Using SIESTA at the revPBE level, we obtained the band gaps of 15 crystals that contain oxygen, as listed below. All calculations were performed on structures relaxed beforehand with PBEsol. From the formula alone, the mean atomic mass is fixed, so it is not a computed result.

| crystal | structure | mean atomic mass (u) | band gap (eV) |
|---|---|---|---|
| TiWO4 | Imm2 | 49.28 | 0.000 |
| HfTi2WO8 | C222 | 48.84 | 0.000 |
| VWO5 | I4mm | 44.97 | 0.000 |
| Ti2O3 | R-3c | 28.75 | 0.000 |
| FeSbO3 | P4mm | 45.12 | 0.422 |
| AlCuO2 | R-3m | 30.63 | 0.586 |
| Zr2TiO6 | I4/mmm | 36.26 | 1.539 |
| AlBiO3 | I4/mcm | 56.79 | 1.595 |
| Y2AgAuO4 | P-6m2 | 68.33 | 2.527 |
| Li2TaNbO6 | R-3 | 38.37 | 2.813 |
| HfSiO4 | Pmn2_1 | 45.10 | 2.907 |
| MgGeO3 | C2/m | 28.99 | 2.919 |
| ScAl4Ga2InO12 | P1 | 29.96 | 3.276 |
| La2MgTiO6 | P2_1/c | 44.60 | 3.290 |
| Zr3HfO8 | Pmm2 | 48.35 | 4.128 |

In the present data, band gap and mean atomic mass vary largely independently of each other. Averaged over the 3 crystals that contain tungsten, the band gap is 0.000 eV. The remaining ones average 2.167 eV. HfSiO4 and MgGeO3 have nearly the same band gap (2.907 eV and 2.919 eV) but clearly different mean atomic masses (45.10 u and 28.99 u).